### Data set of band gap, lattice parameter a and density for crystals of space group P-3m1 that contain phosphorus

For 7 crystals of space group P-3m1 that contain phosphorus, the table reports the band gap, lattice parameter a and density. These are calculated values: ABINIT 10.8.3 was used with PBEsol throughout.

| crystal | band gap (eV) | a (Å) | density (g/cm³) |
|---|---|---|---|
| MgBe2P2 | 0.57 | 3.626 | 2.460 |
| Be2HgP2 | 0.00 | 3.635 | 6.169 |
| Be2PbP2 | 0.00 | 3.701 | 5.718 |
| CaBe2P2 | 0.62 | 3.712 | 2.554 |
| SrZn2P2 | 0.71 | 4.043 | 4.689 |
| Mg3P2 | 1.12 | 4.138 | 2.328 |
| Mg3AsP | 1.02 | 4.199 | 2.952 |

There is a tendency, with some exceptions, for the band gap to be larger in crystals where the lattice parameter a is larger. Compare Be2PbP2 with MgBe2P2. Although Be2PbP2 has the larger lattice parameter a (3.701 Å, against 3.626 Å for MgBe2P2), its band gap of 0.00 eV is smaller than the 0.57 eV of MgBe2P2. The mean band gap is 0.30 eV for the 4 crystals that contain beryllium and 0.95 eV for all the others.